**A table of band gaps for crystals of space group Amm2 that contain phosphorus**

In this example, VASP and G0W0@PBEsol were used to calculate the band gaps for 7 crystals of space group Amm2 that contain phosphorus, and the results are collected in the table below. The structures used here were relaxed beforehand with a different method, PBE. Keep in mind that the mean atomic mass needs no calculation of this kind, since the formula already fixes it.

| crystal | mean atomic mass (u) | band gap (eV) |
|---|---|---|
| Al3InP4 | 40.0 | 2.0 |
| AlGa3P4 | 45.0 | 2.2 |
| Al2Ga2AsP3 | 45.2 | 2.0 |
| Al4As3P | 45.5 | 1.9 |
| Ga4AsP3 | 55.8 | 1.8 |
| AlIn3P4 | 61.9 | 1.5 |
| Ga4As3P | 66.8 | 1.1 |

As a general pattern, the mean atomic mass tends to be lower where the band gap is larger. Some crystals may not follow it. Looking closely, AlGa3P4 and Al3InP4 do not fit the pattern. The band gap is 2.2 eV for AlGa3P4 and 2.0 eV for Al3InP4, while the mean atomic mass is 45.0 u for AlGa3P4 and 40.0 u for Al3InP4, so the mean atomic mass of AlGa3P4 is higher. Among these crystals, AlGa3P4 has the largest band gap (2.2 eV). The smallest value, 1.1 eV, is found for Ga4As3P.